Computed change in volume per atom and distance to the site's neighbours for point defects in crystals that contain nickel

We tabulate the change in volume per atom and distance to the site's neighbours for 12 point defects in crystals that contain nickel. Every entry was calculated. The method is PET-OMat-S, and the program is UPET.

| crystal | crystal structure | defect | change in volume (%) | mean distance to neighbours (Å) |
|---|---|---|---|---|
| TbYNi4 | F-43m | 25% Ag | 9.98 | 2.62 |
| Fe2Ni2B3 | C2/c | 16.7% P | 4.94 | 2.28 |
| MnFe2Ni5Pt4 | P4mm | 10% Au | 3.48 | 2.69 |
| AlNi | Cmmm | 25% Pd, −2% biaxial strain in the (110) plane | 3.46 | 2.51 |
| Ni4PdPt2 | R3m | 25% Al | 2.84 | 2.63 |
| Ni2Ge | P6_3/mmc | 16.7% Cd | 2.79 | 2.64 |
| LiZn2Ni | Heusler | 25% W | 1.90 | 2.62 |
| FeNi6 | R-3m | 4.17% Mn | 0.69 | 2.51 |
| Mg4NiO5 | C2/m | Ga-doped, cell of 50 atoms | 0.65 | 2.06 |
| ScNiSi | Pnma | 12.5% Hf | -0.23 | 2.98 |
| MnFe3Ni4 | I4/mmm | 8.33% Cr | -0.35 | 2.51 |
| CrNiTe2 | P-3m1 | 8.33% Sb | -0.54 | 2.71 |

The distance to the site's neighbours ranges from 2.06 Å to 2.98 Å. The low end is Ga-doped Mg4NiO5. The high end is ScNiSi with 12.5% Hf. In this table, the change in volume per atom and the distance to the site's neighbours show no clear relation.